### Crystals that contain rubidium and their Young's modulus, minimum optical phonon frequency and density

For 7 crystals that contain rubidium, the Young's modulus, minimum optical phonon frequency and density were calculated with SevenNet-0+D3(BJ) using SevenNet 0.13.0 and are given below.

| crystal | Young's modulus (GPa) | min. optical phonon at Γ (cm⁻¹) | density (g/cm³) |
|---|---|---|---|
| Rb2BaMgP2O8 (P-3m1) | 90.66 | 18.0 | 4.41 |
| RbKBi2F8 (P2/m) | 57.68 | 28.5 | 5.40 |
| RbKMnF4 (I4mm) | 48.56 | 76.6 | 3.45 |
| Rb2K3Cl5 (C2/m) | 26.47 | 64.7 | 2.74 |
| RbKS (P4/nmm) | 25.38 | 51.1 | 2.63 |
| CsRbS (P4/nmm) | 14.57 | 25.3 | 3.55 |
| RbBF4 (Cmcm) | 11.48 | 15.5 | 2.65 |

The density ranges from 2.63 g/cm³ for RbKS to 5.40 g/cm³ for RbKBi2F8. In most cases, the Young's modulus is higher where the density is higher. The tendency is not followed by CsRbS and Rb2K3Cl5. Although the density of CsRbS is higher (3.55 g/cm³ against 2.74 g/cm³), its Young's modulus is lower than that of Rb2K3Cl5 (14.57 GPa against 26.47 GPa).

Some of these crystals exist only on paper, and calculations of this kind do not reveal whether all of them can be made.